**Elastic constant C11 and mean nearest-neighbour distance of crystals of space group P4/nmm**

Below are 6 crystals of space group P4/nmm, each with its elastic constant C11 and mean nearest-neighbour distance as calculated with MACE-MPA-0 in MACE.

| crystal | C11 (GPa) | mean nearest-neighbour distance (Å) |
|---|---|---|
| TaNiGe | 136 | 2.48 |
| CoNiGe4 | 174 | 2.46 |
| NiWGe | 227 | 2.43 |
| TaNb | 233 | 2.87 |
| ScInN2 | 326 | 2.24 |
| TaNbN | 402 | 2.19 |

The mean nearest-neighbour distance ranges from 2.19 Å for TaNbN up to 2.87 Å for TaNb. Crystals with a higher elastic constant C11 mostly have a smaller mean nearest-neighbour distance. CoNiGe4 and TaNb are one counterexample. The elastic constant C11 of TaNb (233 GPa) is higher than that of CoNiGe4 (174 GPa), but the mean nearest-neighbour distance of TaNb (2.87 Å) is larger than that of CoNiGe4 (2.46 Å).